### Computed mean nearest-neighbour distance, minimum direct gap and ionisation energy of films that contain aluminium

Computed values of the mean nearest-neighbour distance, minimum direct gap and ionisation energy are given for 11 films that contain aluminium. We used PBE within Quantum ESPRESSO.

```json
[
  {"crystal": "KAlBrF3(100)", "crystal structure": "–", "film": "7 Å, Br at the surface", "mean nearest-neighbour distance (Å)": 2.00, "minimum direct gap (eV)": 4.431, "ionisation energy (eV)": 7.018},
  {"crystal": "AlGaO3(100)", "crystal structure": "C2/m", "film": "10.4 Å", "mean nearest-neighbour distance (Å)": 1.85, "minimum direct gap (eV)": 2.617, "ionisation energy (eV)": 6.877},
  {"crystal": "YAlO3(11-20)", "crystal structure": "R-3c", "film": "5.3 Å", "mean nearest-neighbour distance (Å)": 1.93, "minimum direct gap (eV)": 3.945, "ionisation energy (eV)": 6.229},
  {"crystal": "Al5As2P3(100)", "crystal structure": "Imm2", "film": "7.9 Å", "mean nearest-neighbour distance (Å)": 2.37, "minimum direct gap (eV)": 1.378, "ionisation energy (eV)": 5.590},
  {"crystal": "AlBiO3(11-20)", "crystal structure": "R3c", "film": "8.1 Å", "mean nearest-neighbour distance (Å)": 1.93, "minimum direct gap (eV)": 2.879, "ionisation energy (eV)": 5.274},
  {"crystal": "AlIn2As2P(010)", "crystal structure": "Cm", "film": "6.3 Å", "mean nearest-neighbour distance (Å)": 2.48, "minimum direct gap (eV)": 0.986, "ionisation energy (eV)": 5.202},
  {"crystal": "Al2Ga2InAs5(010)", "crystal structure": "Cm", "film": "6.2 Å", "mean nearest-neighbour distance (Å)": 2.49, "minimum direct gap (eV)": 0.668, "ionisation energy (eV)": 5.143},
  {"crystal": "Al5SbAs3P(010)", "crystal structure": "Imm2", "film": "4.1 Å", "mean nearest-neighbour distance (Å)": 2.41, "minimum direct gap (eV)": 1.405, "ionisation energy (eV)": 5.030},
  {"crystal": "ScAlGaN3(11-20)", "crystal structure": "P3m1", "film": "9.2 Å", "mean nearest-neighbour distance (Å)": 1.93, "minimum direct gap (eV)": 1.125, "ionisation energy (eV)": 4.385},
  {"crystal": "Sc3Al2N5(010)", "crystal structure": "Immm", "film": "6.6 Å", "mean nearest-neighbour distance (Å)": 2.12, "minimum direct gap (eV)": 0.822, "ionisation energy (eV)": 3.956},
  {"crystal": "Sc2AlInN4(010)", "crystal structure": "C2/m", "film": "4.8 Å", "mean nearest-neighbour distance (Å)": 2.03, "minimum direct gap (eV)": 0.298, "ionisation energy (eV)": 3.823}
]
```

The minimum direct gap spans from 0.298 eV for Sc2AlInN4(010) to 4.431 eV for KAlBrF3(100). A higher ionisation energy usually goes with a larger minimum direct gap in this set. Compare AlIn2As2P(010) with Al5SbAs3P(010). The ionisation energy is higher for AlIn2As2P(010) (5.202 eV against 5.030 eV). The minimum direct gap is smaller for AlIn2As2P(010) (0.986 eV against 1.405 eV). With ionisation energies of 5.274 eV and 5.202 eV, AlBiO3(11-20) and AlIn2As2P(010) are almost equal in ionisation energy. Their minimum direct gaps, 2.879 eV and 0.986 eV, are well apart. The 3 crystals that contain oxygen have a mean minimum direct gap of 3.147 eV. The remaining crystals average 1.389 eV.